## Computed values for crystals of four elements: band gaps

For 8 crystals of four elements I ran PBEsol calculations in SIESTA 5.4.2. The table shows the resulting band gaps. I took the crystal structures from an earlier relaxation with r2SCAN and did not relax them again. The average atomic mass is fixed by the formula, so it doesn't depend on the calculations.

| crystal | structure | band gap (eV) | mean atomic mass (u) |
|---|---|---|---|
| CaAlAsO | P6_3mc | 2.1 | 39.50 |
| Y4CdAgHg2 | R-3m | 0.0 | 122.14 |
| CaTi2PbO6 | Pmm2 | 2.3 | 43.90 |
| VTlAgF6 | F-43m | 0.0 | 53.02 |
| Sr2ZrHfP4 | Imma | 0.0 | 71.11 |
| Cs4CdAsP | R3m | 0.7 | 107.14 |
| LaAl2BiO6 | P-3m1 | 2.2 | 49.78 |
| SiGePbO6 | P2 | 1.6 | 44.88 |

Taking only the 4 crystals that contain oxygen, the average band gap is 2.0 eV. The remaining crystals average 0.2 eV. Crystals with a larger band gap mostly have a lower mean atomic mass, though not in every case. It doesn't hold for every pair. For Cs4CdAsP I get a band gap of 0.7 eV and a mean atomic mass of 107.14 u, for VTlAgF6 a band gap of 0.0 eV and a mean atomic mass of 53.02 u, so Cs4CdAsP has the larger band gap but its mean atomic mass is higher.